# Calculated maximum zone-centre phonon frequency without LO shift and bulk modulus of crystals that contain molybdenum

The table below lists maximum zone-centre phonon frequency without LO shift and bulk modulus for 10 crystals that contain molybdenum, all calculated at the rVV10 level with the unnamed plane-wave code.

| crystal | structure | max. phonon at Γ, no LO shift (cm⁻¹) | bulk modulus (GPa) |
|---|---|---|---|
| W3MoO8 | P-6m2 | 697.48 | 110 |
| WMoO6 | Pmc2_1 | 1011.99 | 65 |
| WMoO6 | Pmn2_1 | 1010.61 | 65 |
| NbMoS4 | Cm | 376.64 | 55 |
| PtMoS4 | P-6m2 | 416.07 | 48 |
| Mo4Te5S3 | P3m1 | 382.38 | 47 |
| MoTeSe | P6_3mc | 302.15 | 46 |
| Mo2Te3Se | P3m1 | 295.49 | 42 |
| WMoTe4 | Pmma | 265.18 | 40 |
| PtMoTe4 | P-6m2 | 252.67 | 37 |

As a rule, a higher maximum zone-centre phonon frequency without LO shift goes along with a higher bulk modulus in this table. For WMoO6 (Pmc2_1) and W3MoO8, things go the other way: WMoO6 (Pmc2_1) leads in maximum zone-centre phonon frequency without LO shift with 1011.99 cm⁻¹ against 697.48 cm⁻¹, but its bulk modulus is lower, at 65 GPa compared with 110 GPa. For maximum zone-centre phonon frequency without LO shift, the range runs from 252.67 cm⁻¹ for PtMoTe4 up to 1011.99 cm⁻¹ for WMoO6 (Pmc2_1).